We calculated the band gap and effective electron mass of 9 crystals that contain tellurium with LDA. The runs were done in PySCF 2.15.1. The table shows the results. The crystal structures were relaxed beforehand with a different method, rVV10.

| crystal | structure | band gap (eV) | electron mass (mₑ) |
|---|---|---|---|
| GeBi3SbTe7 | P3m1 | 0.3 | 0.1 |
| GeSb2Te2Se2 | R3m | 0.3 | 0.1 |
| Pb4TeSeS2 | Pm | 0.3 | 0.2 |
| Ge2TeSe | Pmc2_1 | 0.4 | 0.2 |
| Sn4TeSeS2 | Pm | 0.5 | 0.4 |
| MoTeSe | P6_3mc | 0.6 | 0.6 |
| Ge4TeSeS2 | Pm | 0.7 | 0.2 |
| WMoTe4 | P-6m2 | 0.7 | 0.5 |
| Si4Sn4Te9S3 | P1 | 0.9 | 0.5 |

Consider Ge4TeSeS2 0.7 eV, Sn4TeSeS2 0.5 eV, Pb4TeSeS2 0.3 eV. One element goes down a group from each crystal to the next. The band gap falls every time. Crystals with a larger band gap mostly have a larger effective electron mass. The tendency does not hold for Ge4TeSeS2 and Sn4TeSeS2. The band gap of Ge4TeSeS2 is larger (0.7 eV, against 0.5 eV for Sn4TeSeS2). Its effective electron mass is smaller (0.2 mₑ, against 0.4 mₑ).